### Band gap, electron affinity and ionisation energy for a set of sheets that contain tellurium

Calculated values of the band gap, electron affinity and ionisation energy follow for 13 sheets that contain tellurium. The method is HSE06@PBE, and the program is GPAW 26.7.0. The crystal structures had been relaxed with PBE+D3(BJ) beforehand.

```
crystal                       form  band gap (eV)  electron affinity (eV)  ionisation energy (eV)
GaTeCl                    3 layers            2.9                   4.069                    6.97
TeO2                  single layer            3.7                   3.085                    6.74
Li2TeO3               single layer            5.3                   1.190                    6.48
Bi4TeSe5              single layer            1.4                   4.746                    6.16
Re3Te2Se2Br           single layer            1.3                   4.790                    6.08
BiSbTeSe2             single layer            1.4                   4.430                    5.81
Bi2TeSe2                  2 layers            1.2                   4.580                    5.74
In2Sb2Te3Se3              2 layers            0.7                   4.775                    5.50
BiSb3Te2Se4               2 layers            0.8                   4.535                    5.37
Bi2Te3        parallel, Te over Te            1.2                   4.101                    5.31
Sb2Te3                single layer            1.2                   3.829                    5.03
As2Te3                    2 layers            1.0                   4.026                    5.00
GaTe                      3 layers            1.0                   3.860                    4.91
```

In the table, GaTeCl has the highest ionisation energy, at 6.97 eV, and GaTe has the lowest ionisation energy, at 4.91 eV. Crystals with a higher ionisation energy mostly have a larger band gap as well. Compare In2Sb2Te3Se3 with Sb2Te3: the ionisation energy is 5.50 eV and 5.03 eV, so In2Sb2Te3Se3 has the higher ionisation energy. The band gap of In2Sb2Te3Se3 (0.7 eV) is nevertheless smaller than that of Sb2Te3 (1.2 eV).